**Distance to the site's neighbours, maximum gap near the Fermi level and change in volume per atom of point defects in crystals that contain magnesium**

Listed below are 10 point defects in crystals that contain magnesium together with their distance to the site's neighbours, maximum gap near the Fermi level and change in volume per atom. These values were obtained from calculations with HSE06 performed in VASP.

```json
[
  {"crystal": "Mg8SiGe3", "crystal structure": "Pm-3m", "defect": "Bi-doped, cell of 24 atoms", "mean distance to neighbours (Å)": 2.9455, "max. gap near the Fermi level (eV)": 0.224, "change in volume (%)": 2.9},
  {"crystal": "Mg2Si2AsP3", "crystal structure": "C2", "defect": "Sb-doped, cell of 64 atoms", "mean distance to neighbours (Å)": 2.6321, "max. gap near the Fermi level (eV)": 1.879, "change in volume (%)": 0.8},
  {"crystal": "MgSe", "crystal structure": "zinc blende", "defect": "W-doped, cell of 54 atoms", "mean distance to neighbours (Å)": 2.5844, "max. gap near the Fermi level (eV)": 1.233, "change in volume (%)": 0.0},
  {"crystal": "MgTe", "crystal structure": "R3m", "defect": "S-doped, cell of 24 atoms", "mean distance to neighbours (Å)": 2.5216, "max. gap near the Fermi level (eV)": 3.053, "change in volume (%)": -3.3},
  {"crystal": "Mg2PN3", "crystal structure": "Cmc2_1", "defect": "25% Sb", "mean distance to neighbours (Å)": 2.5066, "max. gap near the Fermi level (eV)": 0.576, "change in volume (%)": 11.4},
  {"crystal": "BaMgF4", "crystal structure": "Cmc2_1", "defect": "12.5% Cl", "mean distance to neighbours (Å)": 2.4503, "max. gap near the Fermi level (eV)": 7.427, "change in volume (%)": 13.8},
  {"crystal": "Mg2C", "crystal structure": "antifluorite", "defect": "Ag-doped, cell of 24 atoms", "mean distance to neighbours (Å)": 2.4489, "max. gap near the Fermi level (eV)": 1.570, "change in volume (%)": 1.1},
  {"crystal": "MgSiP2", "crystal structure": "I-42d", "defect": "Ga-doped, cell of 64 atoms", "mean distance to neighbours (Å)": 2.3489, "max. gap near the Fermi level (eV)": 1.856, "change in volume (%)": 0.5},
  {"crystal": "Mg3BN3", "crystal structure": "P4/mmm", "defect": "C-doped, cell of 56 atoms", "mean distance to neighbours (Å)": 2.1778, "max. gap near the Fermi level (eV)": 0.646, "change in volume (%)": 0.8},
  {"crystal": "Mg2C3", "crystal structure": "Pnnm", "defect": "16.7% O", "mean distance to neighbours (Å)": 1.9921, "max. gap near the Fermi level (eV)": 1.764, "change in volume (%)": 1.3}
]
```

No clear relation between the change in volume per atom and the maximum gap near the Fermi level was evident in this table.